For 13 crystals that contain selenium, the following table gives the Poisson's ratio and Young's modulus. All values were calculated with SevenNet-l3i5+D3(BJ), using SevenNet.

| crystal | Poisson's ratio | Young's modulus (GPa) |
|---|---|---|
| MgCd3Te2Se2 (P3m1) | 0.3803 | 30.56 |
| ZnCdSe2 (P3m1) | 0.3800 | 38.57 |
| Li2CdGeSe4 (I-42m) | 0.3615 | 32.50 |
| WMo3Te2SeS5 (Pm) | 0.3433 | 54.91 |
| GaIn3Te2Se2 (P3m1) | 0.3425 | 21.96 |
| Mo4TeSe6S (Pm) | 0.3331 | 47.29 |
| HfTi3Se8 (P1) | 0.3309 | 71.80 |
| WMoTeSe3 (C2/m) | 0.3226 | 54.31 |
| Al2Cd2Se5 (P-3m1) | 0.3109 | 45.04 |
| TiSnSe2S2 (P3m1) | 0.3026 | 47.73 |
| Bi4Te2SeS3 (Pm) | 0.2948 | 34.24 |
| SrSe (rock salt) | 0.2905 | 58.43 |
| Sb2Se5 (C2/m) | 0.2312 | 23.64 |

The highest Young's modulus in the table belongs to HfTi3Se8, at 71.80 GPa, and the lowest to GaIn3Te2Se2, at 21.96 GPa. Knowing the Poisson's ratio of a crystal in this table tells us little about its Young's modulus. Although Bi4Te2SeS3 and SrSe are almost alike in Poisson's ratio (0.2948 against 0.2905), they are clearly apart in Young's modulus, with 34.24 GPa and 58.43 GPa.